The calculations used PBE in the unnamed plane-wave code and cover 9 crystals of space group I4/m that contain oxygen. For each, the table gives the effective hole mass and mean nearest-neighbour distance.

| crystal | hole mass (mₑ) | mean nearest-neighbour distance (Å) |
|---|---|---|
| MgCd2WO6 | 3.7 | 2.02 |
| HfPbO3 | 1.3 | 2.03 |
| PbTiO3 | 1.2 | 1.93 |
| PbZrO3 | 1.1 | 2.04 |
| ZrTiPb2O6 | 0.7 | 2.14 |
| Ca2TaBiO6 | 0.5 | 2.13 |
| TaSn2SbO6 | 0.4 | 2.15 |
| Ca2TaSbO6 | 0.4 | 2.12 |
| Sr2TaSbO6 | 0.4 | 2.15 |

There is a tendency for the effective hole mass to be smaller where the mean nearest-neighbour distance is larger. The tendency does not hold for ZrTiPb2O6 and Ca2TaSbO6. Although ZrTiPb2O6 has a larger mean nearest-neighbour distance, 2.14 Å compared with 2.12 Å, its effective hole mass of 0.7 mₑ is larger than the 0.4 mₑ of Ca2TaSbO6.